### Computed elastic constant C13, Poisson's ratio and elastic constant C12 of crystals of three elements

For 17 crystals of three elements, the elastic constant C13, Poisson's ratio and elastic constant C12 were calculated with PBE in the unnamed code. The results are given below.

```json
[
  {"crystal": "W2SiC", "structure": "P4/mmm", "C13 (GPa)": 120.3, "Poisson's ratio": 0.3585, "C12 (GPa)": 276},
  {"crystal": "Sc3AlN4", "structure": "I4/mmm", "C13 (GPa)": 124.5, "Poisson's ratio": 0.1989, "C12 (GPa)": 110},
  {"crystal": "AlInO3", "structure": "R32", "C13 (GPa)": 108.2, "Poisson's ratio": 0.3047, "C12 (GPa)": 157},
  {"crystal": "Al4Ni3Ag", "structure": "R-3m", "C13 (GPa)": 76.2, "Poisson's ratio": 0.2985, "C12 (GPa)": 91},
  {"crystal": "HfWC2", "structure": "P4/mmm", "C13 (GPa)": 113.1, "Poisson's ratio": 0.2263, "C12 (GPa)": 237},
  {"crystal": "YGaO3", "structure": "R32", "C13 (GPa)": 108.4, "Poisson's ratio": 0.3358, "C12 (GPa)": 136},
  {"crystal": "ZrAs2S6", "structure": "P4_2/m", "C13 (GPa)": 7.2, "Poisson's ratio": 0.2869, "C12 (GPa)": 1},
  {"crystal": "Sc4GaN5", "structure": "R-3m", "C13 (GPa)": 88.4, "Poisson's ratio": 0.2492, "C12 (GPa)": 117},
  {"crystal": "Bi2SeO2", "structure": "I4/mmm", "C13 (GPa)": 39.6, "Poisson's ratio": 0.3601, "C12 (GPa)": 68},
  {"crystal": "Al5GaAs6", "structure": "P31m", "C13 (GPa)": 30.2, "Poisson's ratio": 0.2545, "C12 (GPa)": 44},
  {"crystal": "Sn4Te3S5", "structure": "R3m", "C13 (GPa)": 18.0, "Poisson's ratio": 0.3488, "C12 (GPa)": 31},
  {"crystal": "Y2InSn5", "structure": "I4/mmm", "C13 (GPa)": 49.9, "Poisson's ratio": 0.3491, "C12 (GPa)": 31},
  {"crystal": "Li2SnF6", "structure": "P-31m", "C13 (GPa)": 37.2, "Poisson's ratio": 0.2489, "C12 (GPa)": 28},
  {"crystal": "ScInN2", "structure": "P3m1", "C13 (GPa)": 94.2, "Poisson's ratio": 0.3349, "C12 (GPa)": 110},
  {"crystal": "InBSb2", "structure": "R3m", "C13 (GPa)": 36.6, "Poisson's ratio": 0.3120, "C12 (GPa)": 33},
  {"crystal": "HfGeO4", "structure": "I4_1md", "C13 (GPa)": 138.0, "Poisson's ratio": 0.2865, "C12 (GPa)": 26},
  {"crystal": "FeHgPt2", "structure": "P4/mmm", "C13 (GPa)": 133.9, "Poisson's ratio": 0.3790, "C12 (GPa)": 102}
]
```

The largest and smallest values of Poisson's ratio are found for FeHgPt2 (0.3790) and Sc3AlN4 (0.1989) respectively. The Poisson's ratio and the elastic constant C12 show no clear relation in this table. A close match in Poisson's ratio (0.3585 for W2SiC, 0.3601 for Bi2SeO2) does not carry over to elastic constant C12, which is 276 GPa for W2SiC and 68 GPa for Bi2SeO2.